This table summarizes calculated values of longitudinal speed of sound, maximum zone-centre phonon frequency without LO shift and Young's modulus for 7 crystals of space group Cmmm. Each value comes from PBE, as implemented in SIESTA.

\begin{tabular}{lrrr}
\hline
crystal & longitudinal speed of sound (km/s) & max. phonon at Γ, no LO shift (cm⁻¹) & Young's modulus (GPa) \\
\hline
NbAlO4 & 8.53 & 806 & 279 \\
HfGeO4 & 6.59 & 769 & 260 \\
NbWO4 & 7.20 & 671 & 311 \\
Al2Co & 6.93 & 467 & 168 \\
Ni5Si3 & 6.50 & 445 & 197 \\
TaSi & 5.21 & 385 & 228 \\
InAg2Sn & 2.91 & 148 & 17 \\
\hline
\end{tabular}

Among these crystals, NbAlO4 has the highest longitudinal speed of sound, at 8.53 km/s, while InAg2Sn has the lowest, at 2.91 km/s. Crystals with a higher longitudinal speed of sound tend to have a higher maximum zone-centre phonon frequency without LO shift as well.

Among the departures from this tendency is NbWO4. Its longitudinal speed of sound of 7.20 km/s exceeds the 6.59 km/s of HfGeO4, whereas its maximum zone-centre phonon frequency without LO shift (671 cm⁻¹) is lower than the 769 cm⁻¹ found for HfGeO4. Consider HfGeO4 and Ni5Si3: their longitudinal speeds of sound nearly coincide (6.59 km/s and 6.50 km/s), whereas the maximum zone-centre phonon frequency without LO shift is 769 cm⁻¹ for the former and 445 cm⁻¹ for the latter. The 3 crystals that contain oxygen have a mean longitudinal speed of sound of 7.44 km/s, compared with 5.39 km/s for the rest.